The table lists the Debye temperature, longitudinal speed of sound, formation energy and Poisson's ratio of 14 crystals of three elements, calculated with PET-OMAD-S+D3(BJ) in UPET 0.3.1.

| crystal | elastic Debye temperature (K) | longitudinal speed of sound (km/s) | formation energy (eV/atom) | Poisson's ratio |
|---|---|---|---|---|
| ScAlN2 (P4/mmm) | 1031 | 10.6 | -1.6891 | 0.1644 |
| YSc2N3 (I4/mmm) | 787 | 8.8 | -2.0955 | 0.1849 |
| Sc3Ga2N5 (C2/m) | 760 | 8.5 | -1.4203 | 0.2375 |
| WMo2Si6 (C222) | 613 | 7.3 | -0.6358 | 0.2273 |
| GaInN2 (R-3m) | 539 | 6.5 | -0.0784 | 0.2784 |
| Al4InP5 (R3m) | 434 | 6.7 | -0.4243 | 0.2988 |
| Ga5As4P (R3m) | 325 | 4.9 | -0.2833 | 0.2734 |
| Al2SbAs (P-4m2) | 317 | 5.1 | -0.1688 | 0.2778 |
| InPS4 (I-4) | 275 | 4.1 | -0.4816 | 0.2527 |
| BiPS4 (I-4) | 232 | 3.8 | -0.3512 | 0.3221 |
| Ga4InSb5 (I-4m2) | 220 | 3.8 | -0.0447 | 0.2992 |
| BaAg2S2 (P-3m1) | 206 | 3.8 | -0.9673 | 0.3739 |
| Cu4Br3Cl (P-43m) | 165 | 3.7 | -0.3240 | 0.4273 |
| BaSeS (Cc) | 145 | 3.1 | -1.4891 | 0.3912 |

The Poisson's ratio tends to fall as the Debye temperature rises. The tendency does not hold for GaInN2 and InPS4. Although GaInN2 has the higher Debye temperature of the two (539 K, 275 K), its Poisson's ratio of 0.2784 is higher than the 0.2527 of InPS4. The extremes of Poisson's ratio are Cu4Br3Cl with 0.4273 and ScAlN2 with 0.1644.